### The formation energy and minimum direct gap of crystals of four elements from calculation

For 15 crystals of four elements, the table gives the formation energy and minimum direct gap as calculated with PBE+D3(BJ) in GPAW 26.7.0.

```json
[
  {"crystal": "Bi2Sb4Te3Se6", "structure": "C2/m", "formation energy (eV/atom)": -0.23, "minimum direct gap (eV)": 0.23},
  {"crystal": "Sb2AsPS6", "structure": "Cm", "formation energy (eV/atom)": -0.26, "minimum direct gap (eV)": 1.46},
  {"crystal": "GeSnSe3S", "structure": "Cm", "formation energy (eV/atom)": -0.30, "minimum direct gap (eV)": 0.45},
  {"crystal": "MgSnTeSe", "structure": "R3m", "formation energy (eV/atom)": -0.37, "minimum direct gap (eV)": 0.56},
  {"crystal": "TiCu2P2Cl2", "structure": "Fmm2", "formation energy (eV/atom)": -0.40, "minimum direct gap (eV)": 0.58},
  {"crystal": "Sb2SeSI2", "structure": "Pmn2_1", "formation energy (eV/atom)": -0.52, "minimum direct gap (eV)": 1.51},
  {"crystal": "GaInCu2S4", "structure": "I-4", "formation energy (eV/atom)": -0.60, "minimum direct gap (eV)": 0.42},
  {"crystal": "BiSbSe2Br2", "structure": "P2_1/m", "formation energy (eV/atom)": -0.61, "minimum direct gap (eV)": 1.43},
  {"crystal": "Mo4TeSeS6", "structure": "P3m1", "formation energy (eV/atom)": -0.86, "minimum direct gap (eV)": 0.94},
  {"crystal": "LuVAs2Cl2", "structure": "Pm", "formation energy (eV/atom)": -0.86, "minimum direct gap (eV)": 0.57},
  {"crystal": "NaSbI2Cl2", "structure": "P3m1", "formation energy (eV/atom)": -0.91, "minimum direct gap (eV)": 1.57},
  {"crystal": "Zr2PtSnS8", "structure": "C2/m", "formation energy (eV/atom)": -1.01, "minimum direct gap (eV)": 0.90},
  {"crystal": "K2CaH2I2", "structure": "P4/mmm", "formation energy (eV/atom)": -1.11, "minimum direct gap (eV)": 3.55},
  {"crystal": "ZrHfP2Cl2", "structure": "Pm", "formation energy (eV/atom)": -1.16, "minimum direct gap (eV)": 1.81},
  {"crystal": "AsPN2F4", "structure": "Cm", "formation energy (eV/atom)": -1.28, "minimum direct gap (eV)": 3.80}
]
```

In the table, the highest formation energy belongs to Bi2Sb4Te3Se6 (-0.23 eV/atom) and the lowest formation energy to AsPN2F4 (-1.28 eV/atom). As a tendency, a smaller minimum direct gap is found together with a higher formation energy. Compared with GaInCu2S4, Sb2AsPS6 has the higher formation energy (-0.26 eV/atom against -0.60 eV/atom), yet its minimum direct gap is larger, at 1.46 eV against 0.42 eV. The 6 crystals that contain selenium have a mean formation energy of -0.48 eV/atom, the others one of -0.84 eV/atom.